This table gives calculated values of the minimum optical phonon frequency, maximum zone-centre phonon frequency without LO shift and density for 6 crystals that contain germanium. The calculations were carried out with MACE-MPA-0+D3(BJ) in MACE. The mean atomic mass is derived from the composition given by the formula, not from any calculation.

```
crystal,structure,min. optical phonon at Γ (cm⁻¹),"max. phonon at Γ, no LO shift (cm⁻¹)",mean atomic mass (u),density (g/cm³)
ZrMnIrGe,F-43m,135.36,214.90,103,11.113
Hf2GeO6,C222,-78.16,904.16,58,4.423
SiGe2PbO8,Cmmm,97.48,765.52,42,6.896
Zr2GeO6,C222,-59.95,874.27,39,2.841
Ti2GeO6,C222,-67.83,936.42,29,2.576
MgGeO3,Pnma,-38.26,729.59,29,5.163
```

The maximum zone-centre phonon frequency without LO shift ranges from 214.90 cm⁻¹ for ZrMnIrGe to 936.42 cm⁻¹ for Ti2GeO6. The density and the maximum zone-centre phonon frequency without LO shift tend to move in opposite directions: most crystals with a higher density have a lower maximum zone-centre phonon frequency without LO shift. Not every pair follows this rule. With 4.423 g/cm³ against 2.841 g/cm³, Hf2GeO6 has a higher density than Zr2GeO6, but its maximum zone-centre phonon frequency without LO shift is higher: 904.16 cm⁻¹ compared with 874.27 cm⁻¹. The maximum zone-centre phonon frequency without LO shift does not change in one direction along the series Ti2GeO6 936.42 cm⁻¹, Zr2GeO6 874.27 cm⁻¹, Hf2GeO6 904.16 cm⁻¹, even though only one element is replaced by the next one down its group. By convention, the table gives imaginary phonon frequencies as negative values. When a structure has an imaginary frequency, it is not stable in that form.